We ran PBEsol calculations in the unnamed plane-wave code on 13 crystals of space group P3m1 and collected their c-axis Drude plasma energy and mean nearest-neighbour distance in the table below.

| crystal | c-axis Drude plasma energy (eV) | mean nearest-neighbour distance (Å) |
|---|---|---|
| Ti2AlPt | 1.84 | 2.6895 |
| TiMoC | 2.37 | 2.0998 |
| TiWSi | 2.44 | 2.5645 |
| HfTaNb2C2 | 2.98 | 2.1946 |
| Ti2Ta2CN | 3.19 | 2.1212 |
| HfNbSi | 3.55 | 2.5572 |
| TaVSi | 4.03 | 2.5009 |
| Zr2HfC2N | 4.22 | 2.2849 |
| Ta3MoC2 | 4.46 | 2.1519 |
| InAu2PdSb | 4.86 | 2.7489 |
| InAuPdSn | 5.60 | 2.7318 |
| Nb2CN | 6.35 | 2.0193 |
| InCuAu2 | 6.69 | 2.7111 |

We see no clear connection between the c-axis Drude plasma energy and the mean nearest-neighbour distance in these crystals. No crystal in the table has a mean nearest-neighbour distance above that of InAu2PdSb (2.7489 Å) or below that of Nb2CN (2.0193 Å).